# Calculated elastic constant C11, elastic constant C12 and maximum zone-centre phonon frequency without LO shift for crystals of space group P-6m2

Using Quantum ESPRESSO with LDA, elastic constant C11, elastic constant C12 and maximum zone-centre phonon frequency without LO shift were calculated for 6 crystals of space group P-6m2. The table gives the results.

```
crystal  C11 (GPa)  C12 (GPa)  max. phonon at Γ, no LO shift (cm⁻¹)
MoTeSe      167.74       38.8                                342.12
AlBAsN      411.39      152.8                                970.41
B2PN        476.82      240.4                               1365.78
ZrHfN2      553.66      160.4                                673.19
HfTiN2      570.30      166.1                                708.08
BN          922.52      222.6                               1390.74
```

A higher elastic constant C12 tends to come with a higher maximum zone-centre phonon frequency without LO shift in this set. B2PN and BN go against this: B2PN has the higher elastic constant C12 (240.4 GPa against 222.6 GPa), yet its maximum zone-centre phonon frequency without LO shift is lower, 1365.78 cm⁻¹ against 1390.74 cm⁻¹. The maximum zone-centre phonon frequency without LO shift ranges from 342.12 cm⁻¹ for MoTeSe to 1390.74 cm⁻¹ for BN.